The table lists density, band gap, mean nearest-neighbour distance and effective electron mass for 14 crystals of space group Cm, all computed with r2SCAN in VASP 6.6.1.

```
crystal      density (g/cm³)  band gap (eV)  mean nearest-neighbour distance (Å)  electron mass (mₑ)
ScAl2InS6              3.227          1.783                               2.3620               0.459
Al4InSb2P3             3.740          1.218                               2.4452               0.372
MgZnSiO4               3.878          3.026                               1.7315               0.398
MnCdS2                 4.088          1.835                               2.4440               0.244
Mg4ZnCdO6              4.104          2.417                               1.9808               0.329
Y2AlBN4                4.269          2.166                               1.7722               0.376
La2SiGeO7              4.856          4.890                               1.8109               0.540
AlGaInAs3              4.918          1.038                               2.4811               0.069
Ge3Sb2Te3S3            4.990          0.437                               2.5571               0.174
Zn4Te3S                5.361          1.129                               2.4956               0.170
La4SeS3O4              5.537          1.490                               2.3113               0.558
ZnCd6Te6Se             5.646          1.108                               2.7367               0.092
Mg2GePbO4              6.146          1.875                               2.0413               1.121
ZnHgSe2                6.763          0.393                               2.5137               0.046
```

- A larger band gap usually goes with a smaller mean nearest-neighbour distance.
- MnCdS2 breaks the pattern relative to La4SeS3O4, with a larger band gap (1.835 eV vs 1.490 eV) but a larger mean nearest-neighbour distance (2.4440 Å vs 2.3113 Å).
- Another exception is ZnCd6Te6Se against ZnHgSe2. The band gap of ZnCd6Te6Se is larger, 1.108 eV against 0.393 eV, but its mean nearest-neighbour distance of 2.7367 Å is larger than the 2.5137 Å of ZnHgSe2.